Table of maximum shift of a host atom and defect formation energy across point defects in crystals that contain gallium

This memo covers 11 point defects in crystals that contain gallium. Their maximum shift of a host atom and defect formation energy come from MACE-MPA-0 calculations run in MACE 0.3.16 and are given in the table that follows.

```
crystal,crystal structure,defect,max. shift of a host atom (Å),defect formation energy (eV)
Ga4AsP3,Amm2,"Ga-on-P antisite (site 1 of 2), cell of 32 atoms",0.061,1.53
Al2Ga2AsP3,Pmm2,"Al-on-P antisite (site 1 of 2), cell of 32 atoms",0.119,2.46
AlGaIn2P4,P-42m,"In-on-Ga antisite, cell of 32 atoms",0.136,0.37
Ga2InAs3,Cm,"Ga-on-In antisite, +0.8% biaxial strain in the (10-10) plane, cell of 24 atoms",0.136,-0.33
AlGa5Sb6,P3m1,"Al interstitial, cell of 37 atoms",0.214,1.49
Al3GaO6,Cm,"O vacancy (site 1 of 6), cell of 29 atoms",0.278,7.26
Nb3Ga,Pm-3n,"Nb vacancy, cell of 31 atoms",0.285,2.06
ScGaN2,Pmmn,"N-on-Ga antisite, cell of 32 atoms",0.382,4.66
Al2GaIn3P6,P-4m2,"Al interstitial, cell of 25 atoms",0.464,2.35
GaInS3,R3c,"Ga vacancy, cell of 29 atoms",0.587,3.43
BaGa4Se7,Pc,"Li interstitial, cell of 25 atoms",1.304,-1.48
```

Comparing the maximum shift of a host atom column with the defect formation energy column, we find no clear pattern between the two. The 3 crystals that contain arsenic have a mean maximum shift of a host atom of 0.105 Å. The others average 0.456 Å. Of the crystals listed, the Li interstitial in BaGa4Se7 has the largest maximum shift of a host atom (1.304 Å) and the Ga-on-P antisite in Ga4AsP3 has the smallest maximum shift of a host atom (0.061 Å).